Debye temperature, Young's modulus, Poisson's ratio and electronic permittivity across crystals of space group Pmn2_1

The table lists Debye temperature, Young's modulus, Poisson's ratio and electronic permittivity for 6 crystals of space group Pmn2_1, all computed with PBEsol in VASP 6.6.1.

```
crystal  elastic Debye temperature (K)  Young's modulus (GPa)  Poisson's ratio  electronic relative permittivity
AlHO2                          1116.92                 354.15            0.170                             3.237
GaHO2                           720.45                 253.35            0.238                             3.975
InHO2                           507.13                 171.78            0.290                             4.275
Mg2TeSe                         203.51                  34.38            0.361                             5.277
GaInS2                          272.54                  61.92            0.212                             9.955
In2SeS                          210.81                  49.57            0.248                            12.188
```

The Young's modulus and the Debye temperature put the crystals in identical order, without exception. AlHO2 354.15 GPa, GaHO2 253.35 GPa, InHO2 171.78 GPa: the Young's modulus decreases at each step down the group.